**Films with (001) faces, electron affinity, mean nearest-neighbour distance and minimum direct gap**

Listed below are electron affinity, mean nearest-neighbour distance and minimum direct gap of 12 films with (001) faces. All values were calculated with PBEsol using Quantum ESPRESSO 7.5.

```json
[
  {"crystal": "CsReN2F2(001)", "crystal structure": "C2/c", "film": "12.2 Å", "electron affinity (eV)": 3.516, "mean nearest-neighbour distance (Å)": 1.99, "minimum direct gap (eV)": 1.6},
  {"crystal": "ZrS2(001)", "crystal structure": "P2_1/c", "film": "9.3 Å", "electron affinity (eV)": 4.348, "mean nearest-neighbour distance (Å)": 2.45, "minimum direct gap (eV)": 1.2},
  {"crystal": "TiSiO4(001)", "crystal structure": "P2/c", "film": "4.5 Å", "electron affinity (eV)": 4.403, "mean nearest-neighbour distance (Å)": 1.76, "minimum direct gap (eV)": 1.7},
  {"crystal": "CsCl(001)", "crystal structure": "rock salt", "film": "13.8 Å", "electron affinity (eV)": 1.082, "mean nearest-neighbour distance (Å)": 3.40, "minimum direct gap (eV)": 4.8},
  {"crystal": "ZrTiO4(001)", "crystal structure": "P2/c", "film": "10.2 Å", "electron affinity (eV)": 3.825, "mean nearest-neighbour distance (Å)": 1.93, "minimum direct gap (eV)": 2.3},
  {"crystal": "CsI(001)", "crystal structure": "rock salt", "film": "7.6 Å", "electron affinity (eV)": 1.476, "mean nearest-neighbour distance (Å)": 3.75, "minimum direct gap (eV)": 4.0},
  {"crystal": "LiNbO3(001)", "crystal structure": "C2/c", "film": "4.9 Å", "electron affinity (eV)": 3.394, "mean nearest-neighbour distance (Å)": 1.85, "minimum direct gap (eV)": 3.0},
  {"crystal": "TiO2(001)", "crystal structure": "P4_2/mnm", "film": "5.9 Å", "electron affinity (eV)": 4.081, "mean nearest-neighbour distance (Å)": 1.79, "minimum direct gap (eV)": 2.8},
  {"crystal": "PbSe(001)", "crystal structure": "rock salt", "film": "12.2 Å", "electron affinity (eV)": 3.612, "mean nearest-neighbour distance (Å)": 2.86, "minimum direct gap (eV)": 0.8},
  {"crystal": "Hf3Se2O4(001)", "crystal structure": "–", "film": "8 Å, Se at the surface", "electron affinity (eV)": 4.865, "mean nearest-neighbour distance (Å)": 2.16, "minimum direct gap (eV)": 1.2},
  {"crystal": "NbGaO4(001)", "crystal structure": "C2/m", "film": "6.3 Å", "electron affinity (eV)": 3.154, "mean nearest-neighbour distance (Å)": 1.88, "minimum direct gap (eV)": 3.9},
  {"crystal": "LiCl(001)", "crystal structure": "rock salt", "film": "12.9 Å", "electron affinity (eV)": 1.119, "mean nearest-neighbour distance (Å)": 2.48, "minimum direct gap (eV)": 6.0}
]
```

Minimum direct gap and electron affinity tend to move in opposite directions in this table. The tendency fails for TiSiO4(001) and PbSe(001): minimum direct gap 1.7 eV against 0.8 eV, electron affinity 4.403 eV against 3.612 eV. The crystal with the larger minimum direct gap, TiSiO4(001), has the larger electron affinity. The largest minimum direct gap is that of LiCl(001), at 6.0 eV, and the smallest is that of PbSe(001), at 0.8 eV.